Crystals that contain arsenic: volume per atom, density and effective electron mass

Calculated quantities: volume per atom, density and effective electron mass. Set: 10 crystals that contain arsenic. Method: PBE+D3(BJ). Program: the unnamed code. The mean atomic mass follows from the chemical formula and is therefore not an output of the calculations.

| crystal | structure | volume per atom (Å³) | density (g/cm³) | electron mass (mₑ) | mean atomic mass (u) |
|---|---|---|---|---|---|
| As2Se3 | C2/m | 22.9 | 5.609 | 0.21 | 77.4 |
| Al2B2AsN3 | Pmm2 | 13.3 | 3.004 | 0.31 | 24.1 |
| As2SeSBrCl | Pm | 23.7 | 4.396 | 0.37 | 62.7 |
| LiAsI4 | C2/m | 32.3 | 5.054 | 0.38 | 98.2 |
| As4Se2S2BrCl3 | Pm | 23.3 | 4.212 | 0.39 | 59.0 |
| Sb2AsI2Cl | Pmc2_1 | 30.9 | 5.447 | 0.45 | 101.3 |
| TaAsBr8 | P2/m | 29.7 | 4.997 | 0.46 | 89.5 |
| AsP3H16F4 | Cm | 23.4 | 0.769 | 0.62 | 10.8 |
| LuTlAsCl | R3m | 28.0 | 7.253 | 0.72 | 122.4 |
| NbAsS4 | I-4 | 24.9 | 3.296 | 0.86 | 49.3 |

The data show a tendency for a larger volume per atom to go with a higher mean atomic mass. NbAsS4 and As2Se3 deviate from this tendency. NbAsS4 has the larger volume per atom of the two (24.9 Å³ against 22.9 Å³), yet its mean atomic mass is lower than that of As2Se3 (49.3 u against 77.4 u). The volume per atom is almost equal for As4Se2S2BrCl3 (23.3 Å³) and AsP3H16F4 (23.4 Å³). The mean atomic mass, however, differs clearly: 59.0 u against 10.8 u.